Data brief: net spin moment per atom and band gap of crystals that contain chromium

Calculations with HSE06 in VASP 6.6.1 gave the net spin moment per atom and band gap of 8 crystals that contain chromium, which are listed in the table. The geometries came from an earlier relaxation with r2SCAN. The mean atomic masses were derived from the formulas alone.

| crystal | structure | net moment per atom (μB) | mean atomic mass (u) | band gap (eV) |
|---|---|---|---|---|
| CaCr4CoO8 | F-43m | 1.07 | 31 | 4.20 |
| VCrF6 | R-3 | 0.62 | 27 | 3.66 |
| LaCrO3 | Pnma | 0.60 | 48 | 3.61 |
| CrSbO4 | Cmcm | 0.50 | 40 | 2.65 |
| SrCrO2 | P4/mmm | 0.00 | 43 | 2.00 |
| Hf3CrN4 | P4/mmm | 0.40 | 80 | 0.00 |
| Sr2CrO4 | I4/mmm | 0.29 | 42 | 0.00 |
| CrB2 | P6/mmm | 0.77 | 25 | 0.00 |

The mean atomic mass mostly fell as the net spin moment per atom rose across the table. Against this, LaCrO3 had a larger net spin moment per atom than Sr2CrO4 (0.60 μB and 0.29 μB), while its mean atomic mass was higher (48 u and 42 u). Hf3CrN4 and SrCrO2 did not follow the tendency either. Although Hf3CrN4 had the larger net spin moment per atom, 0.40 μB to 0.00 μB, its mean atomic mass of 80 u was higher than the 43 u found for SrCrO2. Of all entries, CaCr4CoO8 gave the largest net spin moment per atom (1.07 μB) and SrCrO2 the smallest (0.00 μB).